# Selected films that contain oxygen and their calculated electron affinity, ionisation energy and minimum direct gap

The following table presents the electron affinity, ionisation energy and minimum direct gap of 18 films that contain oxygen, as calculated with HSE06 using the unnamed plane-wave code. The atomic positions and cell shapes were taken from earlier relaxations carried out with PBE.

```
crystal,crystal structure,film,electron affinity (eV),ionisation energy (eV),minimum direct gap (eV)
CO2(001),P4_12_12,7.1 Å,3.031,10.59,7.683
SiO2(110),C222_1,4.4 Å,2.383,9.62,7.236
TiO2(010),Pbca,9.3 Å,4.847,9.06,4.210
NbAlO4(100),C2/m,17.5 Å,4.003,8.74,4.846
HfSnO4(010),Cmmm,13.8 Å,5.202,8.55,3.390
Zr3HfO8(001),Immm,10.4 Å,3.775,7.97,4.305
MgSnO3(11-20),R-3,8.0 Å,5.041,7.84,2.802
TiZnO3(010),Pna2_1,5.1 Å,2.982,7.53,4.593
MgZn2O3(010),Imm2,19.6 Å,3.989,7.11,3.152
SrTiO3(100),I4/mcm,8.3 Å,3.182,7.08,3.898
ZnAlInO4(11-20),R3m,8.2 Å,3.855,7.01,3.180
ScAlMgO4(11-20),R3m,8.2 Å,1.598,6.64,5.041
PbSbClO2(100),Cmcm,8.5 Å,4.235,6.36,2.127
In2WO6(001),P4_2/mnm,14.5 Å,2.948,5.60,2.655
MgO(110),rock salt,9.0 Å,2.137,5.56,3.420
Mg2ZnO3(001),Immm,13.6 Å,2.404,5.28,2.872
InCuO2(11-20),R-3m,8.4 Å,3.864,5.20,1.337
CuScO2(11-20),P6_3/mmc,4.9 Å,1.665,4.84,3.227
```

The ionisation energy ranges from 4.84 eV for CuScO2(11-20) to 10.59 eV for CO2(001). The minimum direct gap and the ionisation energy vary largely in the same direction: a larger minimum direct gap usually coincides with a higher ionisation energy.

One deviation concerns ScAlMgO4(11-20) and HfSnO4(010). The minimum direct gap is larger for ScAlMgO4(11-20), at 5.041 eV against 3.390 eV, but the ionisation energy of ScAlMgO4(11-20), 6.64 eV, is lower than that of HfSnO4(010), 8.55 eV. A further exception is found for MgO(110) and MgSnO3(11-20): MgO(110) has the larger minimum direct gap of the two (3.420 eV against 2.802 eV), yet its ionisation energy of 5.56 eV is lower than that of MgSnO3(11-20) (7.84 eV). For HfSnO4(010) the minimum direct gap is 3.390 eV and for MgO(110) it is 3.420 eV, almost the same value, while the ionisation energy amounts to 8.55 eV for the former and 5.56 eV for the latter.